Formation energy, density and mean nearest-neighbour distance of crystals that contain tantalum

Here we compare 18 crystals that contain tantalum by their formation energy, density and mean nearest-neighbour distance. Every value comes from a PBE calculation in the unnamed plane-wave code.

<table>
<tr><th>crystal</th><th>structure</th><th>formation energy (eV/atom)</th><th>density (g/cm³)</th><th>mean nearest-neighbour distance (Å)</th></tr>
<tr><td>Ba3Hf2TaO9</td><td>P4/mmm</td><td>-3.1591</td><td>8.31</td><td>2.251</td></tr>
<tr><td>TaAlO4</td><td>P1</td><td>-2.8323</td><td>5.86</td><td>1.834</td></tr>
<tr><td>TiTa2NbO8</td><td>C2/m</td><td>-2.6793</td><td>7.44</td><td>2.031</td></tr>
<tr><td>TiTa2SnO8</td><td>I-42m</td><td>-2.4042</td><td>7.62</td><td>1.949</td></tr>
<tr><td>KTa2AgO6</td><td>P4/mmm</td><td>-2.3113</td><td>7.80</td><td>2.167</td></tr>
<tr><td>TaPb2BiO6</td><td>P4/mmm</td><td>-1.4775</td><td>9.51</td><td>2.242</td></tr>
<tr><td>Ta2NbN3</td><td>P-62m</td><td>-1.1622</td><td>11.94</td><td>2.099</td></tr>
<tr><td>Ta2Nb3N5</td><td>P-6m2</td><td>-1.1357</td><td>10.79</td><td>2.233</td></tr>
<tr><td>Ta5NbN3</td><td>Cm</td><td>-0.9157</td><td>14.23</td><td>2.157</td></tr>
<tr><td>TiTa2CN2</td><td>Pm</td><td>-0.8925</td><td>10.89</td><td>2.095</td></tr>
<tr><td>Ti6TaVC4</td><td>Cm</td><td>-0.6473</td><td>5.98</td><td>2.079</td></tr>
<tr><td>Ta6SiC5</td><td>C2/m</td><td>-0.3497</td><td>13.35</td><td>2.225</td></tr>
<tr><td>TaCo3Ir3Mo</td><td>Pm</td><td>-0.3282</td><td>15.88</td><td>2.601</td></tr>
<tr><td>TaFeSb</td><td>half-Heusler</td><td>-0.2848</td><td>11.28</td><td>2.578</td></tr>
<tr><td>Ta3Te4</td><td>C2/m</td><td>-0.1951</td><td>10.39</td><td>2.789</td></tr>
<tr><td>TaNb3Bi2As2</td><td>Cm</td><td>-0.1426</td><td>10.46</td><td>2.687</td></tr>
<tr><td>Ta2W3</td><td>Fmmm</td><td>-0.0622</td><td>18.02</td><td>2.768</td></tr>
<tr><td>TaGaGe2</td><td>P6_3mc</td><td>0.3293</td><td>8.32</td><td>2.594</td></tr>
</table>

The formation energy ranges from -3.1591 eV/atom for Ba3Hf2TaO9 up to 0.3293 eV/atom for TaGaGe2. Crystals with a larger mean nearest-neighbour distance mostly have a higher formation energy as well. The trend does not hold for Ba3Hf2TaO9 and Ti6TaVC4. The mean nearest-neighbour distance of Ba3Hf2TaO9 (2.251 Å) exceeds that of Ti6TaVC4 (2.079 Å), while the formation energy of Ba3Hf2TaO9 (-3.1591 eV/atom) is lower than the -0.6473 eV/atom of Ti6TaVC4. Similar mean nearest-neighbour distances do not guarantee similar formation energies. Ba3Hf2TaO9 has 2.251 Å and -3.1591 eV/atom, while Ta6SiC5 has 2.225 Å and -0.3497 eV/atom. Split the table in two: 6 crystals contain oxygen and average a formation energy of -2.4773 eV/atom, and the remaining ones average -0.4822 eV/atom.